**Calculated band gap, volume per atom and refractive index of crystals that contain barium**

We calculated the band gap, volume per atom and refractive index of 9 crystals that contain barium. The method was LDA, and the program was VASP. The results are in the table.

<table>
<tr><th>crystal</th><th>structure</th><th>band gap (eV)</th><th>volume per atom (Å³)</th><th>long-wavelength refractive index</th></tr>
<tr><td>BaS</td><td>zinc blende</td><td>2.51</td><td>40.53</td><td>1.97</td></tr>
<tr><td>BaO</td><td>rock salt</td><td>1.70</td><td>20.59</td><td>2.10</td></tr>
<tr><td>BaI2</td><td>Pnma</td><td>2.91</td><td>38.66</td><td>2.19</td></tr>
<tr><td>Ba2ScTaO6</td><td>Fm-3m</td><td>3.07</td><td>13.45</td><td>2.25</td></tr>
<tr><td>BaS</td><td>NiAs type</td><td>2.11</td><td>30.98</td><td>2.27</td></tr>
<tr><td>Ba2HfTiO6</td><td>P4mm</td><td>2.45</td><td>13.16</td><td>2.31</td></tr>
<tr><td>BaCaLi2H6</td><td>Fm-3m</td><td>1.64</td><td>10.40</td><td>2.37</td></tr>
<tr><td>BaS2</td><td>C2/c</td><td>1.41</td><td>27.35</td><td>2.42</td></tr>
<tr><td>BaSrZrPdO6</td><td>F-43m</td><td>1.36</td><td>12.83</td><td>2.54</td></tr>
</table>

A higher refractive index generally went with a smaller band gap. This was a tendency, not a strict rule. The tendency failed for Ba2ScTaO6 and BaS (zinc blende). Ba2ScTaO6 had a higher refractive index (2.25 against 1.97). But its band gap of 3.07 eV was larger than the 2.51 eV of BaS (zinc blende). By refractive index, Ba2ScTaO6 and BaS (NiAs type) were almost twins, with 2.25 and 2.27. By band gap they were not, with 3.07 eV and 2.11 eV. Ba2ScTaO6 had the largest band gap in the table, 3.07 eV. BaSrZrPdO6 had the smallest, 1.36 eV.